### Calculated density and lattice parameter a of crystals of space group P2 that contain tellurium

For 9 crystals of space group P2 that contain tellurium, the table reports density and lattice parameter a as obtained from calculations with r2SCAN. These calculations were carried out in the unnamed code. The mean atomic mass is included for reference. It is obtained from the formula rather than computed.

\begin{tabular}{lrrr}
\hline
crystal & density (g/cm³) & a (Å) & mean atomic mass (u) \\
\hline
SnBiSbTe4 & 6.4 & 7.58 & 137 \\
GeBiSbTe4 & 6.4 & 7.38 & 131 \\
Cd6TeSe3S2 & 6.0 & 7.39 & 92 \\
Zn2TeSe & 6.0 & 7.16 & 84 \\
TaNbTe4Se4 & 6.9 & 6.30 & 110 \\
GeSnBi2Sb2Te8 & 6.4 & 7.48 & 134 \\
Pb6TeSe3S2 & 7.8 & 7.56 & 139 \\
Zn6TeSe3S2 & 5.5 & 6.92 & 68 \\
Hg6TeSe3S2 & 8.2 & 7.57 & 136 \\
\hline
\end{tabular}

SnBiSbTe4 shows the largest lattice parameter a in the table, with 7.58 Å. TaNbTe4Se4 lies at the other end, with 6.30 Å. Where the mean atomic mass is higher, the lattice parameter a is usually larger as well. The trend does not hold for TaNbTe4Se4 relative to Zn2TeSe. The mean atomic mass is higher for TaNbTe4Se4 (110 u) than for Zn2TeSe (84 u). The lattice parameter a of TaNbTe4Se4 (6.30 Å) is nonetheless smaller than that of Zn2TeSe (7.16 Å).

These calculations leave open whether each crystal can be prepared. A number of them exist only on paper.